### Computed Debye temperature, shear modulus and minimum optical phonon frequency, crystals of space group Cm

For 21 crystals of space group Cm, the Debye temperature, shear modulus and minimum optical phonon frequency below were calculated with PET-OMat-S in UPET.

| crystal | elastic Debye temperature (K) | shear modulus (GPa) | min. optical phonon at Γ (cm⁻¹) |
|---|---|---|---|
| Mg2Cd3TeSe4 | 195.1 | 15.11 | 39 |
| Ge2SnTe2Se | 178.8 | 15.79 | 50 |
| Sn2Bi2Se5 | 168.4 | 15.98 | 28 |
| Zn2CdHgTe4 | 170.2 | 16.13 | 22 |
| Zn2Hg3Se2S3 | 200.7 | 20.16 | 24 |
| Sc2Sn2Se5 | 232.0 | 21.84 | 38 |
| AlGa5Sb6 | 247.3 | 27.61 | 42 |
| Al2Ga3Sb3N2 | 284.1 | 28.89 | 48 |
| Ni3CuSn2Bi | 233.2 | 30.35 | 62 |
| Al2GaIn2P5 | 385.9 | 40.41 | 63 |
| Al4Ga4As3P5 | 412.3 | 44.30 | 63 |
| Fe3CoPd3 | 307.9 | 46.05 | 90 |
| Y3Al5N8 | 514.2 | 53.39 | 94 |
| Si7Ge5 | 456.1 | 53.42 | 65 |
| Co3Ni3Pd4 | 338.7 | 56.58 | 81 |
| Al4Ga4SbN7 | 534.7 | 70.40 | 65 |
| TaVAl2O8 | 574.2 | 75.33 | 77 |
| TiTa3Nb2C3 | 415.6 | 97.27 | 115 |
| MnCo2NiB2 | 594.5 | 108.43 | 116 |
| Hf3Nb3C2N4 | 540.0 | 145.54 | 78 |
| TiTa5C2N4 | 532.7 | 163.53 | 144 |

- TiTa5C2N4 has the highest minimum optical phonon frequency in the table, 144 cm⁻¹. Zn2CdHgTe4 has the lowest minimum optical phonon frequency, 22 cm⁻¹.
- As a tendency, the shear modulus is higher where the minimum optical phonon frequency is higher.
- Compare Ge2SnTe2Se and Sc2Sn2Se5: Ge2SnTe2Se has the higher minimum optical phonon frequency (50 cm⁻¹, 38 cm⁻¹), but the lower shear modulus (15.79 GPa, 21.84 GPa).
- Those that contain carbon, 3 in all, average 112 cm⁻¹ in minimum optical phonon frequency. The remaining crystals average 59 cm⁻¹.
- TaVAl2O8 and Hf3Nb3C2N4 nearly match in minimum optical phonon frequency (77 cm⁻¹, 78 cm⁻¹). In shear modulus they clearly do not (75.33 GPa, 145.54 GPa).